**Calculated band gaps of crystals that contain selenium**

Calculations with mBJ in VASP 6.6.1 give the band gaps of the 18 crystals that contain selenium listed in the table below. The geometry of each crystal comes from an earlier relaxation with LDA, which is a different method from the one used here. The mean atomic mass in the table is not a result of the calculations. It follows directly from the formula.

```
crystal              mean atomic mass (u)  band gap (eV)
Hg2GeSe4 (I-4)                        113           1.18
Na2SeO4 (Fddd)                         27           6.84
Zn8SeS7 (P3m1)                         52           3.30
Cd3SeS2 (P3m1)                         80           2.24
CdHgSeS (R3m)                         106           1.02
TiHg2Se4 (I-4)                        109           0.98
Cd3Te2Se (P3m1)                       112           1.55
CdHg2Se3 (C222)                       125           0.69
CdSe (zinc blende)                     96           2.01
MgZn3Cd2Se6 (P31m)                     77           2.66
Zn4CdSe5 (I-4m2)                       77           2.66
Cs2Zn3SeN2 (P6/mmm)                    71           1.82
SiGeSe2S2 (C2)                         54           2.29
ZrSe2 (P4_2/nmc)                       83           0.80
Zn5Se2S3 (R3m)                         58           3.12
Na4SeSO8 (F222)                        24           7.05
GeSb2Te2Se2 (Imm2)                    104           0.00
HfHg2Se4 (I-4)                        128           1.61
```

The largest band gap in the table belongs to Na4SeSO8 (7.05 eV), the smallest to GeSb2Te2Se2 (0.00 eV). As a broad tendency, the crystals with the larger band gap are those with the lower mean atomic mass, but the tendency admits exceptions. One departure from the rule is found in HfHg2Se4, whose band gap of 1.61 eV is larger than the 0.00 eV of GeSb2Te2Se2, while its mean atomic mass of 128 u is higher than the 104 u of GeSb2Te2Se2. The comparison of Cd3Te2Se with ZrSe2 likewise runs against the trend. The band gap of Cd3Te2Se is larger (1.55 eV versus 0.80 eV), but its mean atomic mass of 112 u is higher than the 83 u of ZrSe2. The 5 crystals that contain mercury have a mean band gap of 1.10 eV, the others one of 2.80 eV.